The table below lists the band gap, ionisation energy and electron affinity of 9 films with (11-20) faces that contain phosphorus, all calculated with LAK in VASP. Before these calculations, all structures had been relaxed with PBE.

| crystal | crystal structure | film | band gap (eV) | ionisation energy (eV) | electron affinity (eV) |
|---|---|---|---|---|---|
| Al2AsP(11-20) | P3m1 | 7.9 Å | 2.4 | 5.997 | 3.617 |
| BP(11-20) | wurtzite | 8.0 Å | 1.5 | 5.994 | 4.508 |
| GaAlP2(11-20) | R3m | 9.7 Å | 1.7 | 5.961 | 4.280 |
| AlGaInP3(11-20) | P3m1 | 8.0 Å | 2.0 | 5.863 | 3.904 |
| Al2SbP(11-20) | R3m | 4.1 Å | 2.2 | 5.726 | 3.501 |
| Al4InAs2P3(11-20) | R3m | 6.0 Å | 0.9 | 5.722 | 4.845 |
| Al2PN(11-20) | P3m1 | 8.7 Å | 1.8 | 5.372 | 3.593 |
| B2PN(11-20) | R3m | 7.3 Å | 0.7 | 5.255 | 4.533 |
| K4ZnP2(11-20) | R-3m | 5.7 Å | 0.7 | 2.183 | 1.523 |

There is a general tendency for the band gap to be larger where the ionisation energy is higher, with some exceptions. This does not hold for BP(11-20) and Al2SbP(11-20): the ionisation energy of BP(11-20) is higher (5.994 eV compared with 5.726 eV), but its band gap is smaller, 1.5 eV against 2.2 eV. Al2AsP(11-20) and BP(11-20) are close in ionisation energy (5.997 eV compared with 5.994 eV) while their band gap values, 2.4 eV and 1.5 eV, are well apart. Al2AsP(11-20) has the highest ionisation energy in the table at 5.997 eV, while K4ZnP2(11-20) has the lowest at 2.183 eV.